The band gaps of 19 crystals of space group C2/m were calculated with HSE06@PBE in GPAW and are tabulated below. Structures had previously been relaxed with r2SCAN+D3(BJ). Mean atomic masses derive from the formulas, not from the calculations.

| crystal | band gap (eV) | mean atomic mass (u) |
|---|---|---|
| AlB3N4 | 4.113 | 14.4 |
| SnH4N2F2 | 4.585 | 21.0 |
| Zn3Bi2S2Cl8 | 3.700 | 64.1 |
| SiBr3 | 5.108 | 66.9 |
| HfSn2S6 | 1.575 | 67.6 |
| MoSeS | 1.345 | 69.0 |
| Cd3Bi2S2Cl8 | 3.708 | 73.5 |
| TeCl | 1.519 | 81.5 |
| InBr3 | 3.606 | 88.6 |
| Ga3Te2Se | 1.520 | 90.6 |
| BiS2 | 1.671 | 91.0 |
| Hg3Bi2S2Cl8 | 4.032 | 91.2 |
| AsPTe3 | 0.560 | 97.7 |
| SiI3 | 3.583 | 102.2 |
| TeBr | 1.404 | 103.8 |
| IrBr3 | 2.706 | 108.0 |
| InTe | 1.244 | 121.2 |
| BiCl | 0.874 | 122.2 |
| TeI | 1.313 | 127.2 |

Of the crystals listed, SiBr3 has the largest band gap (5.108 eV) and AsPTe3 the smallest band gap (0.560 eV). In most cases the band gap is smaller where the mean atomic mass is higher. The tendency does not hold for Hg3Bi2S2Cl8 and HfSn2S6: the mean atomic mass of Hg3Bi2S2Cl8 is higher (91.2 u against 67.6 u), while its band gap is larger (4.032 eV against 1.575 eV). SiI3 and MoSeS also depart from the tendency: SiI3 has the higher mean atomic mass (102.2 u against 69.0 u), yet its band gap is larger (3.583 eV against 1.345 eV). The series TeCl 1.519 eV, TeBr 1.404 eV, TeI 1.313 eV, differing by one element down a group, shows a band gap falling at every step. The mean atomic mass of SiI3 (102.2 u) is close to that of TeBr (103.8 u), while the band gap is 3.583 eV and 1.404 eV respectively.